# Computed densities of states near the Fermi level across crystals of three elements

For this screening we calculated the densities of states near the Fermi level of 8 crystals of three elements using RPBE as implemented in GPAW, and the results are collected in the table. The crystal structures were relaxed beforehand with r2SCAN. One column, the mean atomic mass, is simply worked out from the formula rather than calculated.

| crystal | mean atomic mass (u) | DOS within 0.2 eV of the Fermi level (states/eV per atom) |
|---|---|---|
| Cu3AsSe4 (I-42m) | 72.68 | 0.32 |
| AlCu6Ir (R-3m) | 75.06 | 0.51 |
| Ta2NbP3 (P-62m) | 91.29 | 0.36 |
| Zr3GeSn2 (Cm) | 97.29 | 0.42 |
| TaPbS2 (P6_3/mmc) | 113.07 | 0.33 |
| Pt2Te3Se (Pm) | 141.99 | 0.35 |
| Au3Pd3Sn2 (Pmm2) | 143.45 | 0.39 |
| Ag2AuBi2 (Cmce) | 166.13 | 0.43 |

The density of states near the Fermi level does not follow the mean atomic mass in any obvious way here.